A table of mean nearest-neighbour distance and density for crystals that contain titanium

For 17 crystals that contain titanium we list here the mean nearest-neighbour distance and density, which were obtained from calculations with LDA, carried out in GPAW 26.7.0. The mean atomic mass in the table is not a result of the calculations but follows directly from the chemical formula.

| crystal | structure | mean atomic mass (u) | mean nearest-neighbour distance (Å) | density (g/cm³) |
|---|---|---|---|---|
| TiGeO4 | Immm | 31 | 1.81 | 4.61 |
| TiO2 | Pbcn | 27 | 1.86 | 4.46 |
| TiAl2B6 | R-3m | 19 | 1.92 | 3.74 |
| HfTiO4 | Cmmm | 48 | 1.97 | 7.22 |
| Hf3TiO8 | Cmmm | 59 | 2.00 | 8.45 |
| KScTi2O6 | Fm-3m | 28 | 2.06 | 4.18 |
| SrHfTiPbO6 | I-4 | 62 | 2.08 | 8.25 |
| Hf3TiN4 | P4/mmm | 80 | 2.16 | 12.36 |
| Hf2TiC3 | Immm | 73 | 2.22 | 10.81 |
| TiBeSi | P6_3/mmc | 28 | 2.27 | 3.89 |
| TiS | NiAs type | 40 | 2.43 | 4.75 |
| Ti3TaCo12 | R-3m | 64 | 2.47 | 9.88 |
| TiNi | CsCl type | 53 | 2.54 | 6.99 |
| TiAlRu2 | Heusler | 69 | 2.59 | 8.59 |
| TiAgRhRu | F-43m | 90 | 2.65 | 10.46 |
| TiTaAl6 | Cmmm | 49 | 2.67 | 5.33 |
| Ti2NbAl10W3 | P4mm | 63 | 2.70 | 7.04 |

A tendency can be seen between the two properties, in that a higher mean atomic mass usually comes with a higher density. A departure from this tendency is seen for TiNi and HfTiO4. Of the two, TiNi has the higher mean atomic mass, 53 u compared with 48 u, whereas its density, 6.99 g/cm³, is lower than the 7.22 g/cm³ of HfTiO4. Although the atoms of TiNi are heavier, TiNi is the less dense of the two, because those atoms take up more room: the volume per atom is 12.7 Å³ for TiNi against 11.1 Å³ for HfTiO4. Since density is the mean atomic mass divided by the volume per atom, this larger volume accounts for the result entirely.